All values in the table are calculated results: the minimum direct gap, surface energy, ionisation energy and electron affinity of 11 films with (11-20) faces that contain sulfur, obtained with r2SCAN in GPAW.

```
crystal,crystal structure,film,minimum direct gap (eV),surface energy (J/m²),ionisation energy (eV),electron affinity (eV)
HgPbS2(11-20),R3m,4.1 Å,2.3,0.2,5.41,3.188
MgHg2Te2S(11-20),P3m1,8.9 Å,1.5,0.2,5.66,4.194
CdHgSeS(11-20),R3m,6.4 Å,1.4,0.3,5.81,4.362
CsLiS(11-20),P6_3/mmc,6.4 Å,2.4,0.4,3.79,1.435
Zn4SeS3(11-20),P3m1,5.7 Å,3.1,0.5,6.37,3.225
Li2S(11-20),P6_3/mmc,7.8 Å,3.9,0.5,5.31,1.444
CuSiAsS(11-20),R3m,3.8 Å,1.5,0.5,5.50,4.021
Mg3Se2S(11-20),P3m1,8.3 Å,3.5,0.6,6.50,2.973
MgS2(11-20),R-3m,9.8 Å,1.6,0.7,5.18,3.747
NaYS2(11-20),R-3m,3.9 Å,3.6,0.8,5.85,2.266
YTlS2(11-20),R-3m,5.9 Å,1.6,0.8,4.39,3.154
```

Crystals with a larger electron affinity mostly have a smaller minimum direct gap. Zn4SeS3(11-20) and YTlS2(11-20) depart from this pattern. The electron affinity is larger for Zn4SeS3(11-20) (3.225 eV) than for YTlS2(11-20) (3.154 eV), yet the minimum direct gap of Zn4SeS3(11-20), at 3.1 eV, is larger than the 1.6 eV found for YTlS2(11-20).

CsLiS(11-20) and Li2S(11-20) have nearly the same electron affinity (1.435 eV and 1.444 eV), but their minimum direct gaps are clearly different (2.4 eV and 3.9 eV). We split the table into the 3 crystals that contain mercury and the others. The mean electron affinity is 3.915 eV for the first group and 2.783 eV for the second.